Band gap and surface energy for a set of films that contain phosphorus

For 11 films that contain phosphorus, the table gives the band gap and surface energy as calculated with r2SCAN. The calculations were run in the unnamed plane-wave code.

| crystal | crystal structure | film | band gap (eV) | surface energy (J/m²) |
|---|---|---|---|---|
| AlP(11-20) | wurtzite | 17.4 Å | 2.202 | 0.950 |
| CdGeAsP(11-20) | R3m | 6.1 Å | 0.000 | 0.386 |
| LaZnPO(100) | P4/nmm | 8.0 Å | 1.570 | 0.968 |
| In3SbAsP(100) | Imm2 | 6.5 Å | 0.430 | 0.577 |
| Al2Ga3SbP4(11-20) | R3m | 5.9 Å | 0.437 | 0.831 |
| MgGeP2(010) | Pna2_1 | 12.2 Å | 1.677 | 0.698 |
| TaNb2P3(11-20) | P-6m2 | 10.0 Å | 0.000 | 2.555 |
| GaInP2(11-20) | P3m1 | 4.0 Å | 2.157 | 0.555 |
| ZnP2(010) | Pna2_1 | 10.2 Å | 0.000 | 1.264 |
| BP(11-20) | wurtzite | 7.9 Å | 1.307 | 1.750 |
| Al5As2P3(100) | Imm2 | 7.9 Å | 1.707 | 0.949 |

The lowest surface energy belongs to CdGeAsP(11-20), at 0.386 J/m². The highest belongs to TaNb2P3(11-20), at 2.555 J/m². In this table, the band gap and the surface energy are not related in any clear way. If you separate the 3 crystals that contain arsenic from the others, the mean surface energy comes to 0.637 J/m² for them and 1.196 J/m² for the rest.